The work function and density of states near the Fermi level of films with (0001) faces that contain antimony from calculation

The 8 films with (0001) faces that contain antimony in the table were treated with PBEsol in VASP 6.6.1, and their work function and density of states near the Fermi level are given as calculated.

| crystal | film | work function (eV) | DOS within 0.2 eV of the Fermi level (states/eV per atom) |
|---|---|---|---|
| Sb3As(0001) | 15 Å, As at the surface | 4.9 | 0.2 |
| SbAs(0001) | 7 Å, As at the surface | 5.0 | 0.2 |
| Cu6SnSb(0001) | 8 Å, Sb at the surface | 4.5 | 0.4 |
| GeSb3(0001) | 15 Å, Ge at the surface | 4.6 | 0.5 |
| SnSb2(0001) | 11 Å, Sn at the surface | 4.6 | 0.6 |
| Pb3Sb2(0001) | 15 Å, Sb at the surface | 4.6 | 0.6 |
| SnSb3(0001) | 15 Å, Sn at the surface | 4.6 | 0.7 |
| SnSb(0001) | 7 Å, Sn at the surface | 4.4 | 0.8 |

- Ordered by density of states near the Fermi level, the crystals fall roughly into the reverse order of work function.
- The trend does not hold for SnSb2(0001) relative to Cu6SnSb(0001). The density of states near the Fermi level is higher for SnSb2(0001) (0.6 states/eV per atom) than for Cu6SnSb(0001) (0.4 states/eV per atom), while the work function is larger for SnSb2(0001) (4.6 eV) than for Cu6SnSb(0001) (4.5 eV).
- A mean density of states near the Fermi level of 0.6 states/eV per atom is found for the 4 crystals that contain tin, compared with 0.4 states/eV per atom for all others.